Crystals of space group P6/mmm: volume per atom and density

Data: volume per atom and density of 8 crystals of space group P6/mmm, each value calculated in VASP 6.6.1 with PBE.

```
crystal   volume per atom (Å³)  density (g/cm³)
AlC5                      9.52             2.53
KBe5C2                   13.02             1.73
Ru2Sn                    16.54            10.74
TlPdN                    17.59            10.22
HfBiH2                   18.91             8.55
Ga2Ge3O                  19.25             5.37
ScF                      20.05             2.65
NdPb2As3                 27.12             8.00
```

The volume per atom does not follow the density in any evident way in this table. The density follows from two quantities: the mean atomic mass (in u) and the volume per atom (in Å³). Their ratio, times 1.6605, gives the density in g/cm³. In the table, NdPb2As3 has the largest volume per atom, at 27.12 Å³, and AlC5 has the smallest volume per atom, at 9.52 Å³.